Calculated values of the electron affinity, ionisation energy and minimum direct gap are reported here for 8 films that contain aluminium. All calculations used LAK as implemented in VASP. The crystal structures had been relaxed beforehand with LDA.

\begin{tabular}{lrrrrr}
\hline
crystal & crystal structure & film & electron affinity (eV) & ionisation energy (eV) & minimum direct gap (eV) \\
\hline
AlBAs2(11-20) & R3m & 12.8 Å & 4.407 & 4.95 & 1.11 \\
Al2InSb2As(100) & I-4m2 & 8.6 Å & 3.911 & 4.86 & 1.19 \\
Al4SbAs3(10-10) & – & 14 Å, Sb at the surface & 3.483 & 4.54 & 1.36 \\
Sc2AlN3(001) & Cmcm & 6.5 Å & 2.356 & 3.77 & 1.41 \\
Al4As3N(10-10) & – & 14 Å, N at the surface & 3.210 & 4.92 & 1.71 \\
AlIn2As2P(010) & Cm & 8.3 Å & 3.808 & 5.51 & 1.93 \\
AlAs(10-10) & – & 14 Å, As at the surface & 3.605 & 5.64 & 2.32 \\
Al4As3P(10-10) & – & 14 Å, P at the surface & 3.636 & 5.82 & 2.44 \\
\hline
\end{tabular}

Of all entries, the ionisation energy is highest for Al4As3P(10-10), at 5.82 eV, and lowest for Sc2AlN3(001), at 3.77 eV. In general, the minimum direct gap is larger where the ionisation energy is higher, although the trend is not strict. AlBAs2(11-20) and Sc2AlN3(001) run against this tendency. The ionisation energy of AlBAs2(11-20) is higher (4.95 eV against 3.77 eV), yet its minimum direct gap is smaller (1.11 eV against 1.41 eV). AlBAs2(11-20) (ionisation energy 4.95 eV, minimum direct gap 1.11 eV) and Al4As3N(10-10) (ionisation energy 4.92 eV, minimum direct gap 1.71 eV) are nearly matched in the first property and distinct in the second.